**Volume per atom, density and formation energy in crystals of space group Im-3, calculated values**

The table lists the volume per atom, density and formation energy of 10 crystals of space group Im-3, calculated with PET-OMat-S in UPET.

```
crystal	volume per atom (Å³)	density (g/cm³)	formation energy (eV/atom)
Al12W	16.842	3.85	-0.09
CaOs4Sb12	24.654	8.96	-0.11
Al12Mo	16.842	3.18	-0.13
NiSb3	24.616	7.15	-0.14
CoSb3	23.656	7.44	-0.17
EuRu4Sb12	24.363	8.09	-0.28
CeRu4Sb12	24.247	8.08	-0.31
LaRu4Sb12	24.316	8.05	-0.34
LaFe4P12	14.061	5.10	-0.64
CeFe4P12	13.878	5.17	-0.66
```

CaOs4Sb12 has the largest volume per atom in the table (24.654 Å³). The smallest belongs to CeFe4P12 (13.878 Å³). In most cases, a crystal with a higher density also has a larger volume per atom. Compared with NiSb3, CeRu4Sb12 has the higher density (8.08 g/cm³ against 7.15 g/cm³) and still the smaller volume per atom (24.247 Å³ against 24.616 Å³). Density equals mean atomic mass divided by volume per atom. For masses in u and volumes in Å³ the conversion factor to g/cm³ is 1.6605. A mean volume per atom of 24.309 Å³ holds for the 6 crystals that contain antimony, and one of 15.406 Å³ for the others.